The following 7 crystals of space group P4/mmm were calculated with LDA in SIESTA 5.4.2, and the table gives their band gaps. The calculations were performed on structures previously relaxed with HSE06. Mean atomic masses follow from the formula of each crystal and are not results of the calculations.

| crystal | mean atomic mass (u) | band gap (eV) |
|---|---|---|
| ScAlN2 | 24.99 | 0.6 |
| Ba2ZrGeO6 | 53.45 | 1.6 |
| KMg4As2P | 39.64 | 1.2 |
| Ba2ZrHfO6 | 64.04 | 3.1 |
| KNaNb2O6 | 34.39 | 1.5 |
| Ba2ZrSnO6 | 58.06 | 2.1 |
| Sr2NbAlO6 | 39.11 | 0.5 |

The largest band gap in the table belongs to Ba2ZrHfO6 (3.1 eV), the smallest to Sr2NbAlO6 (0.5 eV). There is a tendency for the mean atomic mass to be higher in crystals whose band gap is larger, with some exceptions. The tendency does not hold for ScAlN2 compared with Sr2NbAlO6. With a larger band gap (0.6 eV, against 0.5 eV for Sr2NbAlO6), ScAlN2 has a lower mean atomic mass, 24.99 u against 39.11 u. A mean band gap of 2.3 eV is found for the 3 crystals that contain zirconium, and one of 0.9 eV for the rest.